Table of lattice parameter c, band gap, density and mean nearest-neighbour distance for crystals of space group P-31m that contain sulfur

Listed here are lattice parameter c, band gap, density and mean nearest-neighbour distance for 10 crystals of space group P-31m that contain sulfur. The values were obtained from calculations with rev-vdW-DF2 in VASP.

```
crystal   c (Å)  band gap (eV)  density (g/cm³)  mean nearest-neighbour distance (Å)
Zr2HfS6  5.8143           0.78            4.590                                2.548
ZrHf2S6  5.8197           0.83            5.349                                2.545
TiSn2S6  5.7606           0.00            4.027                                2.497
Zr2PtS6  5.9603           1.13            4.859                                2.472
Hf2TiS6  5.7716           0.44            5.263                                2.469
Ti2SnS6  5.6948           0.00            3.695                                2.460
ZrPt2S6  5.9383           0.91            5.934                                2.433
TiPt2S6  5.5305           0.60            6.011                                2.411
TiMo2S6  5.8474           0.00            4.490                                2.410
TiV2S6   5.7174           0.00            3.642                                2.362
```

Crystals with a larger band gap mostly have a higher density as well. Not all crystals follow this pattern. For Zr2PtS6, the band gap is 1.13 eV and thus larger than the 0.60 eV of TiPt2S6, while the density of Zr2PtS6 (4.859 g/cm³) is lower than that of TiPt2S6 (6.011 g/cm³).